For 12 crystals of three elements we have calculated the Fermi velocity and density of states near the Fermi level with PBE, using FLEUR, and the results are collected in the following table. The structures used here are not relaxed with the present method but had been relaxed earlier with PBEsol.

```
crystal,mean Fermi velocity (×10⁵ m/s),DOS within 0.2 eV of the Fermi level (states/eV per atom)
TiPtN2 (R-3m),3.71,0.6
TaW2Mo (Cmm2),7.36,0.4
ZnCo2C (Heusler),1.90,0.7
FeNiPt (P3m1),4.05,0.9
TiAl2W (Cmmm),4.24,0.5
Cu2AgIr (I-4m2),2.65,0.7
Ga2NiPt (P4/mmm),6.36,0.5
LiTiS2 (P-3m1),3.84,0.5
FeCo2Ni (P-6m2),2.58,1.1
HfTiN2 (P-3m1),4.35,0.4
InAlSb2 (R-3m),7.94,0.6
MgZn2Pd (Heusler),11.81,0.3
```

The Fermi velocity tends to run against the density of states near the Fermi level. Crystals whose density of states near the Fermi level is higher mostly show a lower Fermi velocity, though not in every case. Exceptions exist, and InAlSb2 and HfTiN2 provide one. Although InAlSb2 has the higher density of states near the Fermi level of the two, 0.6 states/eV per atom against 0.4 states/eV per atom, its Fermi velocity of 7.94 ×10⁵ m/s is higher than that of HfTiN2, 4.35 ×10⁵ m/s. The comparison of FeNiPt with TiPtN2 likewise runs against the trend. The density of states near the Fermi level of FeNiPt is higher (0.9 states/eV per atom versus 0.6 states/eV per atom), but its Fermi velocity of 4.05 ×10⁵ m/s is higher than the 3.71 ×10⁵ m/s of TiPtN2.